We report here the formation energy, volume per atom and density of 10 crystals that contain scandium, as calculated at the PBEsol level in VASP 6.6.1. The mean atomic mass is not a calculated quantity but follows directly from the chemical formula.

| crystal | structure | formation energy (eV/atom) | volume per atom (Å³) | density (g/cm³) | mean atomic mass (u) |
|---|---|---|---|---|---|
| ScTaGa2 | Pmn2_1 | −0.4012 | 17.42 | 8.71 | 91 |
| Ba2ScBiO6 | P4/mmm | −2.4699 | 14.86 | 6.98 | 62 |
| Sc3In2N5 | Immm | −1.1628 | 11.76 | 6.14 | 43 |
| ScAlSb2O6 | C2/m | −2.1215 | 12.42 | 5.50 | 41 |
| La2Sc2SiSn | I4mm | −0.6490 | 26.31 | 5.41 | 86 |
| ScTlAg2S4 | I-4 | −0.6111 | 24.03 | 5.12 | 74 |
| Sc2ZnGeO6 | P4/mmm | −1.9765 | 10.51 | 5.12 | 32 |
| Sc2ZnSiO6 | P-6m2 | −2.7736 | 10.91 | 4.25 | 28 |
| CaSc2FeO6 | R-3 | −2.7192 | 11.57 | 4.05 | 28 |
| CaSc2Ge2 | P4mm | −0.4162 | 29.35 | 3.11 | 55 |

Broadly speaking, the mean atomic mass follows the formation energy: where one is higher, the other is usually higher. This tendency is not without exceptions. Sc3In2N5 has a higher formation energy than Ba2ScBiO6 (−1.1628 eV/atom against −2.4699 eV/atom), yet its mean atomic mass is lower (43 u against 62 u). ScTaGa2 shows the highest formation energy (−0.4012 eV/atom) and Sc2ZnSiO6 the lowest (−2.7736 eV/atom).